Here we look at 6 point defects in crystals that contain gallium. For each one, r2SCAN calculations in the unnamed plane-wave code gave the gap between filled and empty levels, maximum atomic spin moment and maximum shift of a host atom shown in the table.

| crystal | crystal structure | defect | gap between filled and empty levels (eV) | max. spin moment of an atom (μB) | max. shift of a host atom (Å) |
|---|---|---|---|---|---|
| GaInS2 | – | In vacancy, sheet, cell of 35 atoms | 0.14 | 0.225 | 1.772 |
| Ga3InAs4 | P-43m | As interstitial, cell of 33 atoms | 0.07 | 0.145 | 1.268 |
| CaGa2O4 | spinel | Ga vacancy, cell of 27 atoms | 0.14 | 0.476 | 0.319 |
| Al2GaInN4 | Cm | Ga vacancy (site 2 of 2), cell of 31 atoms | 0.14 | 0.525 | 0.228 |
| Al4GaInN6 | Cm | Al vacancy (site 1 of 4), cell of 23 atoms | 0.15 | 0.535 | 0.215 |
| AlGa2N3 | Imm2 | N vacancy (next to 1 Al and 3 Ga), cell of 29 atoms | 0.59 | 0.059 | 0.145 |

Start with the extremes: the gap between filled and empty levels is largest for the N vacancy in AlGa2N3, at 0.59 eV, and smallest for the As interstitial in Ga3InAs4, at 0.07 eV. In most cases a crystal with a larger maximum shift of a host atom than another has a smaller gap between filled and empty levels.

The As interstitial in Ga3InAs4 and the In vacancy in GaInS2 break the rule: the In vacancy in GaInS2 has a larger maximum shift of a host atom (1.772 Å against 1.268 Å) and still a larger gap between filled and empty levels (0.14 eV against 0.07 eV). Take the 3 crystals that contain aluminium. Their mean gap between filled and empty levels is 0.29 eV, against 0.12 eV for the others.